Using VASP with mBJ, we computed the band gaps of 8 crystals that contain cadmium. The table gives the values. Before these calculations, all structures had already been relaxed with PBE+D3(BJ). We did not compute the mean atomic mass. It was obtained from the chemical formula.

```
crystal,structure,band gap (eV),mean atomic mass (u)
Cd2AsPTe6,Cm,0.4,110
CdPTe3,C2/m,0.7,105
CdPbO2,P2_1/m,1.8,88
CdSnO2,P4mm,1.4,66
CdSnO2,P2_1/m,1.1,66
Ca2CdSnCl8,P4mm,3.5,50
CdPO3,R3,2.8,38
ZnCdP2O6,R3,3.1,34
```

At the top of the range for band gap was Ca2CdSnCl8 with 3.5 eV. At the bottom was Cd2AsPTe6 with 0.4 eV. In most cases, the crystals with the larger band gap showed the lower mean atomic mass. An exception to this was found in CdPbO2 compared with CdSnO2 (P2_1/m): 1.8 eV against 1.1 eV for the band gap, which is larger for CdPbO2, but 88 u against 66 u for the mean atomic mass, which is higher for CdPbO2.